**Summary of calculated volumes per atom in crystals of three elements**

We calculated the volumes per atom of 17 crystals of three elements with PBE, using VASP 6.6.1, and collect the results here. Unlike the other columns, the mean atomic mass is taken from the formula rather than calculated.

```
crystal	mean atomic mass (u)	volume per atom (Å³)
AlGa2N3 (P-3m1)	35	9.3
LiTaO3 (R3c)	47	10.8
Be2H3Br (R-3m)	17	12.1
WSi4C (F-43m)	51	13.0
CsB3H2 (R-3m)	28	13.3
Al3Ga3N2 (P3m1)	40	15.0
BaAl2B4 (Cmmm)	34	15.1
Tl2Sn2H5 (P6/mmm)	72	16.9
LiNb3P (P4/mmm)	63	17.0
Zn3SnO (Pmma)	66	18.4
BaHf3H2 (P4/mmm)	112	19.8
Si2GeSn (P-4m2)	62	24.9
Zn3BeTe4 (P-4m2)	89	27.7
SnPb5Se6 (P-3m1)	136	29.7
PdPt2Se3 (P4/mmm)	122	30.6
BaTlN (P3m1)	119	31.1
KNaBr2 (R-3m)	55	32.4
```

As a rule, the volume per atom is larger where the mean atomic mass is higher, with some exceptions. The trend does not hold for BaHf3H2 and KNaBr2. With 112 u against 55 u, BaHf3H2 has the higher mean atomic mass, and still its volume per atom, at 19.8 Å³, is smaller than that of KNaBr2, at 32.4 Å³. The mean volume per atom is 13.1 Å³ for the 3 crystals that contain aluminium and 21.3 Å³ for all others.